**The maximum shift of a host atom and defect formation energy of point defects in crystals that contain tellurium**

Each row of the table is one of 11 point defects in crystals that contain tellurium, with its maximum shift of a host atom and defect formation energy as obtained from PET-OMat-S+D3(BJ) calculations in UPET.

```json
[
  {"crystal": "ScSb3Te2Se4", "crystal structure": "R3m", "defect": "Sc interstitial, cell of 31 atoms", "max. shift of a host atom (Å)": 0.443, "defect formation energy (eV)": -1.480},
  {"crystal": "Te", "crystal structure": "P3_121", "defect": "H interstitial, cell of 28 atoms", "max. shift of a host atom (Å)": 0.462, "defect formation energy (eV)": 0.876},
  {"crystal": "In2HgTe4", "crystal structure": "I-4", "defect": "Ne interstitial, cell of 36 atoms", "max. shift of a host atom (Å)": 0.299, "defect formation energy (eV)": 1.003},
  {"crystal": "Mo2TeSe3", "crystal structure": "P3m1", "defect": "Cu interstitial, cell of 25 atoms", "max. shift of a host atom (Å)": 0.096, "defect formation energy (eV)": 1.370},
  {"crystal": "BiSbTe2Se", "crystal structure": "Cm", "defect": "Se vacancy (3-fold site), cell of 29 atoms", "max. shift of a host atom (Å)": 0.557, "defect formation energy (eV)": 1.828},
  {"crystal": "In4TeSe2S", "crystal structure": "R3m", "defect": "S-on-In antisite (site 1 of 4), cell of 32 atoms", "max. shift of a host atom (Å)": 0.666, "defect formation energy (eV)": 1.840},
  {"crystal": "ZnTe", "crystal structure": "I-4m2", "defect": "Te interstitial, +1.2% biaxial strain in the (001) plane, cell of 33 atoms", "max. shift of a host atom (Å)": 1.375, "defect formation energy (eV)": 2.195},
  {"crystal": "GaCuTe2", "crystal structure": "I-42d", "defect": "Te interstitial, cell of 33 atoms", "max. shift of a host atom (Å)": 1.373, "defect formation energy (eV)": 2.278},
  {"crystal": "MgZn2Te3", "crystal structure": "Imm2", "defect": "Mg vacancy, cell of 29 atoms", "max. shift of a host atom (Å)": 0.389, "defect formation energy (eV)": 3.130},
  {"crystal": "Hf4TeSe6S", "crystal structure": "Pm", "defect": "Se vacancy (site 2 of 6), cell of 23 atoms", "max. shift of a host atom (Å)": 0.073, "defect formation energy (eV)": 3.676},
  {"crystal": "W2TeSe3", "crystal structure": "P3m1", "defect": "Te-on-W antisite (next to 6 Se), cell of 24 atoms", "max. shift of a host atom (Å)": 0.228, "defect formation energy (eV)": 4.306}
]
```

There is no clear connection here between the maximum shift of a host atom and the defect formation energy. If only the 6 crystals that contain selenium are considered, the mean maximum shift of a host atom is 0.344 Å. The remaining crystals give a mean of 0.780 Å. The maximum shift of a host atom ranges from 0.073 Å for the Se vacancy in Hf4TeSe6S to 1.375 Å for the Te interstitial in ZnTe.

Each defect is treated as neutral, and its energy is taken with the pure elements as the source and destination of the exchanged atoms.